Mean nearest-neighbour distance and net spin moment per atom of films with (100) faces

Calculations with PBE in VASP give the mean nearest-neighbour distance and net spin moment per atom of the 10 films with (100) faces shown in the table.

| crystal | crystal structure | film | mean nearest-neighbour distance (Å) | net moment per atom (μB) |
|---|---|---|---|---|
| NaMnP(100) | P4/nmm | 7.5 Å | 2.50 | 0.7 |
| Ni5Pd(100) | C2/m | 18.6 Å | 2.49 | 0.6 |
| FeCoNi(100) | Imm2 | 5.0 Å | 2.40 | 1.8 |
| Ni2Pt(100) | Immm | 6.7 Å | 2.49 | 0.6 |
| Fe4Ni(100) | C2/m | 11.6 Å | 2.42 | 2.3 |
| Mn2FeSn(100) | Ama2 | 4.3 Å | 2.56 | 2.3 |
| Ni2Pd(100) | Immm | 6.6 Å | 2.48 | 0.6 |
| Al2CoCuRu2(100) | Cmmm | 8.2 Å | 2.53 | 0.3 |
| SrCoNiAs2(100) | I-4m2 | 4.0 Å | 2.42 | 0.2 |
| YFe2B2(100) | I4/mmm | 3.6 Å | 2.02 | 0.7 |

The mean nearest-neighbour distance and the net spin moment per atom show no clear relation in this table. Although the mean nearest-neighbour distance of FeCoNi(100) (2.40 Å) nearly equals that of SrCoNiAs2(100) (2.42 Å), the net spin moment per atom differs clearly, 1.8 μB for FeCoNi(100) and 0.2 μB for SrCoNiAs2(100). The largest mean nearest-neighbour distance in the table belongs to Mn2FeSn(100), with 2.56 Å. The smallest belongs to YFe2B2(100), with 2.02 Å.